### Calculated density of states near the Fermi level, mean nearest-neighbour distance and lattice parameter c for crystals of space group I4_1/amd that contain oxygen

The table below lists density of states near the Fermi level, mean nearest-neighbour distance and lattice parameter c for 7 crystals of space group I4_1/amd that contain oxygen. All values are calculated, using PBEsol in GPAW.

| crystal | DOS within 0.2 eV of the Fermi level (states/eV per atom) | mean nearest-neighbour distance (Å) | c (Å) |
|---|---|---|---|
| BiO2 | 0.247 | 2.217 | 11.68 |
| SbO2 | 0.230 | 2.131 | 10.94 |
| TaO2 | 0.225 | 2.007 | 8.69 |
| NbO2 | 0.246 | 1.998 | 8.69 |
| IrO2 | 0.597 | 1.973 | 9.59 |
| RuO2 | 0.675 | 1.958 | 9.79 |
| VO2 | 0.631 | 1.910 | 9.16 |

RuO2 has the highest density of states near the Fermi level, at 0.675 states/eV per atom. TaO2 has the lowest, at 0.225 states/eV per atom. Crystals with a higher density of states near the Fermi level mostly have a smaller mean nearest-neighbour distance. It's a tendency, not a rule. TaO2 and BiO2 are a counterexample. With 0.247 states/eV per atom against 0.225 states/eV per atom, BiO2 has the higher density of states near the Fermi level. But its mean nearest-neighbour distance is larger: 2.217 Å, against 2.007 Å for TaO2. Look at VO2 0.631 states/eV per atom, NbO2 0.246 states/eV per atom, TaO2 0.225 states/eV per atom. One element goes down its group, and the density of states near the Fermi level goes down every time.